**Mean nearest-neighbour distance, minimum direct gap and lattice parameter c of crystals with the wurtzite structure**

The table holds 13 crystals with the wurtzite structure with their mean nearest-neighbour distance, minimum direct gap and lattice parameter c, all calculated with r2SCAN+D3(BJ)-ATM using the unnamed code.

```
crystal  mean nearest-neighbour distance (Å)  minimum direct gap (eV)   c (Å)
ZnO                                    1.966                     1.25  5.1987
InP                                    2.546                     1.16  6.8206
MgS                                    2.440                     4.21  6.4249
CdS                                    2.534                     1.66  6.7415
MgTe                                   2.785                     3.24  7.4214
ZnS                                    2.325                     2.83  6.2236
SiSn                                   2.592                     0.46  6.9691
AlAs                                   2.448                     2.34  6.5656
GaN                                    1.942                     2.39  5.1727
InAs                                   2.633                     0.20  7.0557
AlP                                    2.362                     2.95  6.3326
AlN                                    1.884                     4.94  4.9656
GaAs                                   2.442                     1.06  6.5610
```

Every crystal takes the same place in the ranking by mean nearest-neighbour distance as in the ranking by lattice parameter c. I get the smallest lattice parameter c for AlN (4.9656 Å) and the largest lattice parameter c for MgTe (7.4214 Å).